Calculated values for films with (110) faces, band gap and electron affinity

The following table gives calculated band gap and electron affinity for 8 films with (110) faces. The calculations used r2SCAN and were carried out in GPAW. The structures used here were first relaxed with LDA. The tabulated values were then calculated on those fixed structures.

```
crystal,crystal structure,film,band gap (eV),electron affinity (eV)
Mg3Cd2O5(110),–,"8 Å, Cd at the surface",1.31,4.1
ZnSe(110),zinc blende,11.8 Å,2.44,3.4
SiO2(110),rutile,14.7 Å,4.77,3.4
Ga3In2N5(110),–,"8 Å, In at the surface",0.28,4.4
GaAs(110),Pa-3,9.7 Å,0.65,4.2
MgO(110),–,"8 Å, Mg at the surface",3.53,2.2
Ta2O5(110),Cmmm,11.0 Å,2.89,3.9
GaCuSe2(110),I-42d,7.8 Å,1.49,3.7
```

The largest band gap in the table belongs to SiO2(110), and the smallest band gap belongs to Ga3In2N5(110). The table shows an inverse tendency between electron affinity and band gap. A larger electron affinity mostly comes with a smaller band gap. When SiO2(110) and MgO(110) are compared, the tendency is reversed: SiO2(110) has the larger electron affinity, 3.4 eV against 2.2 eV, yet its band gap is larger, 4.77 eV against 3.53 eV.